# Band gap, effective hole mass and formation energy of crystals of space group Pm that contain selenium, calculated values

The following table gives the band gap, effective hole mass and formation energy for 6 crystals of space group Pm that contain selenium. These values come from rev-vdW-DF2 calculations carried out in Quantum ESPRESSO. The mean atomic mass follows from the formula alone and does not depend on the calculations.

| crystal | band gap (eV) | hole mass (mₑ) | formation energy (eV/atom) | mean atomic mass (u) |
|---|---|---|---|---|
| Ge4Te3Se | 0.3 | 0.1 | −0.1391 | 94 |
| W4Te5Se3 | 0.7 | 1.1 | −0.1952 | 134 |
| Sb3As5Se12 | 0.4 | 0.4 | −0.1449 | 84 |
| Ge4Sn4Te2Se5S | 0.6 | 0.4 | −0.3010 | 90 |
| Mo4Se5S3 | 0.8 | 0.9 | −0.8136 | 73 |
| ZrPtSe2S2 | 0.4 | 0.7 | −0.9109 | 85 |

Crystals with a larger band gap tend to have a larger effective hole mass as well. Compared with ZrPtSe2S2, Ge4Sn4Te2Se5S has a larger band gap (0.6 eV against 0.4 eV) but a smaller effective hole mass (0.4 mₑ against 0.7 mₑ), contrary to the trend. The largest band gap in the set belongs to Mo4Se5S3, at 0.8 eV, while Ge4Te3Se has the smallest band gap, at 0.3 eV.